## Lattice parameter c, band gap, elastic constant C33 and volume per atom across crystals of space group I-42d

Each row is one of 8 crystals of space group I-42d. The columns give lattice parameter c, band gap, elastic constant C33 and volume per atom. Every value was calculated with PBE, using CP2K 2026.2.

| crystal | c (Å) | band gap (eV) | C33 (GPa) | volume per atom (Å³) |
|---|---|---|---|---|
| ZnCl2 | 10.07 | 4.02 | 17.8 | 28.6 |
| LiGaSe2 | 11.05 | 1.92 | 52.3 | 24.2 |
| MgHfAs2 | 12.04 | 1.22 | 63.0 | 28.2 |
| CdSnAs2 | 12.25 | 0.00 | 65.7 | 29.8 |
| CdGeAs2 | 11.52 | 0.00 | 71.4 | 26.5 |
| CdSiAs2 | 11.12 | 0.35 | 77.9 | 25.0 |
| SiPbC2 | 9.47 | 1.43 | 239.0 | 14.2 |
| SiSnC2 | 9.34 | 1.44 | 274.8 | 13.2 |

The trend is negative. A larger volume per atom usually comes with a lower elastic constant C33. Compare CdSnAs2 with LiGaSe2. The volume per atom of CdSnAs2 is larger, at 29.8 Å³ against 24.2 Å³. The elastic constant C33 of CdSnAs2 is higher, at 65.7 GPa against 52.3 GPa. This breaks the trend. The elastic constant C33 spans from 17.8 GPa for ZnCl2 to 274.8 GPa for SiSnC2.